**Crystals that contain germanium: elastic constant C44, basal-plane lattice thermal conductivity at 300 K and elastic constant C13**

Below are 8 crystals that contain germanium. For each, the elastic constant C44, basal-plane lattice thermal conductivity at 300 K and elastic constant C13 are given. The values come from PET-OMat-S calculations in UPET 0.3.1.

| crystal | structure | C44 (GPa) | basal-plane lattice thermal conductivity at 300 K (W/(m K)) | C13 (GPa) |
|---|---|---|---|---|
| SiGe2Pb3 | P3m1 | 22 | 8 | 20.5 |
| GeO2 | P3_221 | 35 | 5 | 23.2 |
| SiGe | P-6m2 | 45 | 44 | 27.0 |
| Zn2GeSnAs4 | I-4 | 43 | 11 | 40.0 |
| ZnCu2GeSe4 | I-4 | 38 | 5 | 48.9 |
| MgGeO3 | R-3 | 75 | 13 | 76.9 |
| ZnGeN2 | I-42d | 135 | 45 | 123.2 |
| GeO2 | rutile | 134 | 27 | 145.8 |

The elastic constant C44 is almost equal for ZnGeN2 (135 GPa) and GeO2 (rutile) (134 GPa). The basal-plane lattice thermal conductivity at 300 K is not: 45 W/(m K) against 27 W/(m K). As a rule, the basal-plane lattice thermal conductivity at 300 K is higher where the elastic constant C44 is higher. The rule is not strict. An exception: ZnCu2GeSe4 has a higher elastic constant C44 than SiGe2Pb3 (38 GPa against 22 GPa). Its basal-plane lattice thermal conductivity at 300 K is lower all the same (5 W/(m K) against 8 W/(m K)).